Summary of computed formation energy, volume per atom and density for crystals of three elements

We calculated the formation energy, volume per atom and density of 9 crystals of three elements with PET-OMAD-S as implemented in UPET, and the values are collected in the table. The mean atomic mass column was determined from the composition alone and did not depend on the calculations.

| crystal | formation energy (eV/atom) | volume per atom (Å³) | mean atomic mass (u) | density (g/cm³) |
|---|---|---|---|---|
| TaWN (P3m1) | −0.5286 | 12.6 | 126.27 | 16.68 |
| HfTa7N8 (Cmmm) | −1.1910 | 10.6 | 97.32 | 15.31 |
| Zn3Cu2Au7 (P-62m) | −0.0715 | 15.5 | 141.84 | 15.21 |
| W5Mo2C7 (Cm) | −0.2318 | 10.3 | 85.37 | 13.79 |
| KIn6Au4 (P-6m2) | −0.2754 | 22.8 | 137.81 | 10.05 |
| TaNbAs2 (Pm) | −0.0079 | 19.6 | 105.92 | 8.97 |
| TiTaSi2 (Cmmm) | −0.4464 | 15.0 | 71.25 | 7.90 |
| VPbS2 (P6_3/mmc) | −0.8420 | 19.4 | 80.57 | 6.89 |
| Ba2Ge5Sn (Amm2) | −0.4110 | 25.7 | 94.56 | 6.10 |

The density tended to be lower where the volume per atom was larger, with some exceptions. For TaWN and W5Mo2C7, the relation was reversed: TaWN had the larger volume per atom (12.6 Å³, compared with 10.3 Å³), yet its density (16.68 g/cm³) was higher than that of W5Mo2C7 (13.79 g/cm³). TaWN has more volume per atom than W5Mo2C7 but is still denser. The reason is that its atoms are heavier on average, at 126.27 u compared with 85.37 u. With 25.7 Å³, Ba2Ge5Sn showed the largest volume per atom of all entries. At the other end, the volume per atom of W5Mo2C7 was 10.3 Å³.